Here are mean nearest-neighbour distance, maximum zone-centre phonon frequency without LO shift and density for 9 crystals that contain gallium. The calculations used PBEsol and were carried out in the unnamed plane-wave code.

```
crystal      structure  mean nearest-neighbour distance (Å)  max. phonon at Γ, no LO shift (cm⁻¹)  density (g/cm³)
GaAuTe2         I4/mcm                               2.8316                                 194.1              9.3
Ga2BiSb            R3m                               2.6722                                 205.0              6.5
GaIn3Sb3As        Pmm2                               2.7016                                 207.7              5.6
GaIn3As4           R3m                               2.5637                                 247.1              5.5
Ga3SbAs2          P3m1                               2.4785                                 256.1              5.4
Ga4Ni3            C2/m                               2.3979                                 287.8              7.7
Ga2PN           P4/mmm                               2.3594                                 389.5              5.8
Al2GaInBAs5        R3m                               2.3631                                 618.1              4.7
AlGaO3             R-3                               1.8831                                 702.9              5.3
```

The mean nearest-neighbour distance ranges from 1.8831 Å for AlGaO3 to 2.8316 Å for GaAuTe2. A higher maximum zone-centre phonon frequency without LO shift tends to go with a smaller mean nearest-neighbour distance. GaIn3Sb3As and Ga2BiSb run against this tendency. The maximum zone-centre phonon frequency without LO shift of GaIn3Sb3As is higher, at 207.7 cm⁻¹ against 205.0 cm⁻¹. Yet its mean nearest-neighbour distance is larger, at 2.7016 Å against 2.6722 Å.